Using r2SCAN in VASP, the Poisson's ratio, elastic constant C44 and elastic constant C12 were calculated for 8 crystals of space group Fd-3m, and the results are tabulated below. The mean atomic mass column follows directly from each formula and was not calculated.

| crystal | Poisson's ratio | mean atomic mass (u) | C44 (GPa) | C12 (GPa) |
|---|---|---|---|---|
| SnTe2 | 0.303 | 124.64 | 11.5 | 17 |
| ZrS2 | 0.224 | 51.78 | 38.1 | 30 |
| WS2 | 0.233 | 82.65 | 58.0 | 51 |
| SnO2 | 0.245 | 50.24 | 77.2 | 70 |
| MnO2 | 0.233 | 28.98 | 95.2 | 81 |
| TiO2 | 0.224 | 26.62 | 103.0 | 82 |
| NbW | 0.364 | 138.37 | 55.4 | 172 |
| TaW | 0.363 | 182.39 | 69.0 | 197 |

The mean atomic mass and the Poisson's ratio broadly move together: crystals with a higher mean atomic mass generally have a higher Poisson's ratio. ZrS2 and MnO2 run against this: ZrS2 has the higher mean atomic mass (51.78 u against 28.98 u), yet its Poisson's ratio is lower, 0.224 against 0.233. Of the entries, 3 contain tungsten. Their mean Poisson's ratio is 0.320, compared with 0.246 for the others.